Here we give the maximum atomic spin moments of 18 crystals that contain oxygen. The values come from LAK calculations in VASP 6.6.1. The crystal structures were relaxed beforehand with PBE. Note one point about the mean atomic mass. It is taken from the formula, not calculated.

| crystal | structure | max. spin moment of an atom (μB) | mean atomic mass (u) |
|---|---|---|---|
| SrCaNbFeO6 | F-43m | 4.177 | 37.2 |
| CdFe2O4 | spinel | 4.182 | 41.2 |
| TaCrS2O2 | Cmmm | 2.793 | 54.8 |
| LaFeBiO | P4/nmm | 3.196 | 104.9 |
| Zn4CoO5 | Immm | 2.684 | 40.0 |
| FePbCO2 | P4/mmm | 3.168 | 61.4 |
| SrCaFe2O6 | P4/mmm | 3.502 | 33.5 |
| BaHfTi2O6 | P4/mmm | 0.441 | 50.8 |
| Sr3V2O7 | I4/mmm | 1.022 | 39.7 |
| MnFeSb2O6 | Cm | 4.064 | 45.0 |
| CdCoO3 | C2/c | 3.241 | 43.9 |
| CdCu2O3 | I-4m2 | 0.667 | 47.9 |
| Ti3VO8 | P-4m2 | 1.053 | 26.9 |
| MnCdO2 | R-3m | 4.509 | 49.8 |
| MgCoO2 | R3m | 2.643 | 28.8 |
| TiNbV2O8 | Cmm2 | 1.518 | 30.9 |
| GdVO4 | I4_1/amd | 6.702 | 45.4 |
| CeH3O3 | P6_3/m | 1.000 | 27.3 |

In this table, the maximum atomic spin moment and the mean atomic mass show no clear relation. Of all crystals here, GdVO4 has the largest maximum atomic spin moment. Its value is 6.702 μB. The smallest maximum atomic spin moment belongs to BaHfTi2O6, with 0.441 μB.

Keep in mind that these calculations do not show whether every crystal can be made. Some exist only on paper.